**Crystals that contain strontium: band gaps**

The table below lists the band gaps of 10 crystals that contain strontium, as calculated with PBE+D3(BJ) in VASP. These calculations start from structures that had already been relaxed with PBE. The column of mean atomic mass is obtained from the formula of each crystal rather than from the calculations.

\begin{tabular}{lrr}
\hline
crystal & mean atomic mass (u) & band gap (eV) \\
\hline
SrCaLi8B4O12 (P2/m) & 16 & 4.585 \\
SrMgF4 (Cmc2\_1) & 31 & 6.674 \\
Sr2ClF3 (R3m) & 45 & 5.846 \\
SrClF (P4/nmm) & 47 & 5.949 \\
BaSrAl7Ga (Cm) & 48 & 0.000 \\
K5Sr2As3 (I4/mmm) & 60 & 0.209 \\
BaSrAl4Ga4 (C2/m) & 61 & 0.000 \\
SrCaTeS (R3m) & 72 & 1.540 \\
SrAgBi (P6\_3/mmc) & 135 & 0.000 \\
SrAuBi (P6\_3/mmc) & 165 & 0.000 \\
\hline
\end{tabular}

The 3 crystals that contain fluorine have a mean band gap of 6.156 eV, compared with 0.905 eV for the remainder. The table shows a broad inverse tendency: where the mean atomic mass is higher, the band gap is usually smaller. SrCaTeS departs from this trend. Its mean atomic mass is higher than that of BaSrAl7Ga (72 u against 48 u), yet its band gap is larger (1.540 eV against 0.000 eV).